We calculated the ionisation energy and band gap of 9 films that contain silicon with r2SCAN in VASP. The table reports the results. Before these calculations, the structures were relaxed with PBE.

<table>
<tr><th>crystal</th><th>crystal structure</th><th>film</th><th>ionisation energy (eV)</th><th>band gap (eV)</th></tr>
<tr><td>SnSiO4(010)</td><td>Cmmm</td><td>13.0 Å</td><td>7.61</td><td>1.85</td></tr>
<tr><td>HfSiO4(110)</td><td>I4_1/amd</td><td>7.0 Å</td><td>8.22</td><td>4.74</td></tr>
<tr><td>SiS2(110)</td><td>–</td><td>14 Å, S at the surface</td><td>7.06</td><td>2.80</td></tr>
<tr><td>SiGe(0001)</td><td>R-3m</td><td>6.5 Å, H-capped</td><td>4.98</td><td>1.64</td></tr>
<tr><td>Si3Sn(11-20)</td><td>R3m</td><td>6.1 Å, H-capped</td><td>4.99</td><td>1.68</td></tr>
<tr><td>Si2Ge(010)</td><td>Imm2</td><td>17.7 Å, H-capped</td><td>4.68</td><td>1.00</td></tr>
<tr><td>Si4SO7(110)</td><td>–</td><td>12 Å, S at the surface</td><td>7.42</td><td>3.56</td></tr>
<tr><td>SiO2(0001)</td><td>P3_121</td><td>5.5 Å</td><td>8.68</td><td>3.93</td></tr>
<tr><td>CdSiAs2(110)</td><td>I-42d</td><td>4.2 Å</td><td>5.61</td><td>1.23</td></tr>
</table>

At 8.68 eV, the ionisation energy of SiO2(0001) is the highest in the table. At the other end stands Si2Ge(010), with 4.68 eV. The ionisation energy broadly follows the band gap. The tendency does not hold for HfSiO4(110) and SiO2(0001). Although the band gap is larger for HfSiO4(110), at 4.74 eV compared with 3.93 eV, its ionisation energy of 8.22 eV is lower than the 8.68 eV of SiO2(0001). A mean ionisation energy of 7.98 eV holds for the 4 crystals that contain oxygen. The rest have a mean of 5.46 eV.